# Data for crystals of space group P31m: lattice parameter a and formation energy

The table lists the lattice parameter a and formation energy of 13 crystals of space group P31m, calculated with HSE06 in VASP. Mean atomic masses are derived from the formulas, not from the calculations.

| crystal | a (Å) | mean atomic mass (u) | formation energy (eV/atom) |
|---|---|---|---|
| CdHg5Se6 | 7.56 | 132 | −0.3740 |
| Cd5HgSe6 | 7.54 | 103 | −0.6787 |
| Zn6Te5S | 7.36 | 89 | −0.6415 |
| MgZn3Cd2S6 | 6.87 | 53 | −0.9539 |
| Zn6TeS5 | 6.78 | 57 | −0.8587 |
| Si6Ge5C | 6.50 | 45 | 0.0962 |
| Sc6AsN5 | 6.35 | 35 | −1.7283 |
| In6AsN5 | 6.34 | 69 | 0.0477 |
| AlGa2Ag3S6 | 6.16 | 57 | −0.5800 |
| Al2GaAg3S6 | 6.12 | 53 | −0.6970 |
| Al6AsN5 | 5.63 | 26 | −1.2272 |
| AlIn2Si3C3N3 | 5.54 | 35 | −0.3749 |
| Al2InSi3C3N3 | 5.44 | 28 | −0.6483 |

The table shows a broad positive relation between lattice parameter a and mean atomic mass: a larger lattice parameter a usually accompanies a higher mean atomic mass. An exception is MgZn3Cd2S6: its lattice parameter a is larger than that of In6AsN5 (6.87 Å against 6.34 Å), yet its mean atomic mass is lower (53 u against 69 u).